## Density of states near the Fermi level, net spin moment per atom and degree of spin polarisation near the Fermi level of crystals that contain cobalt from calculation

Calculations with revTPSS in VASP 6.6.1 supply the density of states near the Fermi level, net spin moment per atom and degree of spin polarisation near the Fermi level of 8 crystals that contain cobalt, and the table collects the results. It should be kept in mind that the geometries come from a prior relaxation with PBE. While the other values are calculated, the mean atomic mass simply follows from the chemical formula of each crystal.

```
crystal          DOS within 0.2 eV of the Fermi level (states/eV per atom)  mean atomic mass (u)  net moment per atom (μB)  degree of spin polarisation (%)
CoNiPd (P-6m2)                                                         1.1                  74.7                      1.00                               75
CoPd (R-3m)                                                            1.1                  82.7                      1.09                               74
FeCo2Ni (P4mm)                                                         0.8                  58.1                      1.67                               61
FeCoPd (I4mm)                                                          0.7                  73.7                      1.68                               64
FeCoNi (P2/m)                                                          0.8                  57.8                      1.69                               61
Fe3Co2Pt (P2/m)                                                        0.7                  80.1                      2.02                               51
FeCo (R-3m)                                                            1.0                  57.4                      2.16                               68
Fe5Co3 (Im-3m)                                                         0.3                  57.0                      2.33                                2
```

On the whole, the net spin moment per atom and the degree of spin polarisation near the Fermi level move in opposite directions: where the net spin moment per atom is larger, the degree of spin polarisation near the Fermi level is mostly lower, with some exceptions. A counterexample is provided by FeCo, whose net spin moment per atom of 2.16 μB is larger than the 1.67 μB of FeCo2Ni, while its degree of spin polarisation near the Fermi level (68 %) is nevertheless higher than the 61 % of FeCo2Ni. The net spin moment per atom ranges from 1.00 μB for CoNiPd up to 2.33 μB for Fe5Co3, so these two crystals mark the smallest and the largest net spin moment per atom in the table.